Calculated density and volume per atom for crystals that contain cadmium

For 10 crystals that contain cadmium, the density and volume per atom were calculated with PET-OMAD-S in UPET, and the results are collected below. The column with the mean atomic mass comes from the formula of each crystal, not from the calculations.

```
crystal             density (g/cm³)  volume per atom (Å³)  mean atomic mass (u)
Cd3Te2Se (P-3m1)              7.313                  25.4                   112
Cd3BiP (Pmm2)                 7.084                  27.1                   115
CdSO4 (Pmn2_1)                4.681                  12.3                    35
ZnCd2N2 (I4/mmm)              7.348                  14.4                    64
Mg2CdHg2Te5 (C222)            5.860                  34.0                   120
ZnCd3Te4 (Pm-3m)              7.282                  26.0                   114
Cd4HgSeS4 (I-4m2)             5.585                  25.5                    86
Ca2CdN2 (I4/mmm)              4.370                  16.8                    44
Cd5Se2S3 (R3m)                5.203                  26.0                    82
Mg2CdHg2Te5 (Imm2)            5.859                  34.0                   120
```

The volume per atom and the mean atomic mass largely go together: a larger volume per atom usually comes with a higher mean atomic mass. Cd5Se2S3 and Cd3Te2Se provide a counterexample. The volume per atom of Cd5Se2S3 is larger (26.0 Å³ against 25.4 Å³), but the mean atomic mass of Cd5Se2S3 is lower (82 u against 112 u). A mean volume per atom of 31.2 Å³ belongs to the 3 crystals that contain mercury, and one of 21.1 Å³ to all the others. Whether each of these crystals can be made is not something these calculations can decide, and some of them have so far existed only on paper.